Crystals of three elements: computed densities of states near the Fermi level

For 10 crystals of three elements, the densities of states near the Fermi level given here come from PBE+D2 calculations run in Quantum ESPRESSO. Before these calculations, all structures had been relaxed with PBE+D3(BJ). Mean atomic masses are taken from the formulas, not from the calculations.

| crystal | structure | mean atomic mass (u) | DOS within 0.2 eV of the Fermi level (states/eV per atom) |
|---|---|---|---|
| InB3N4 | P-6m2 | 25.4 | 0.1 |
| ZrTeSe | P-3m1 | 99.3 | 0.3 |
| In3Sb2N | Immm | 100.3 | 0.3 |
| VSbSe4 | P-6m2 | 81.4 | 0.4 |
| NbMoS4 | P-6m2 | 52.8 | 0.4 |
| PdTeSe | P3m1 | 104.3 | 0.5 |
| VAsH | P3m1 | 42.3 | 0.6 |
| VAsF | P3m1 | 48.3 | 0.6 |
| VAsCl | P3m1 | 53.8 | 0.7 |
| Nb2SeO3 | P3m1 | 52.1 | 1.0 |

The densities of states near the Fermi level span 0.1 states/eV per atom (InB3N4) to 1.0 states/eV per atom (Nb2SeO3). In this set, mean atomic masses and densities of states near the Fermi level vary without any clear connection. With mean atomic masses of 52.8 u and 52.1 u, NbMoS4 and Nb2SeO3 are almost alike in mean atomic mass, yet their densities of states near the Fermi level differ clearly: 0.4 states/eV per atom against 1.0 states/eV per atom.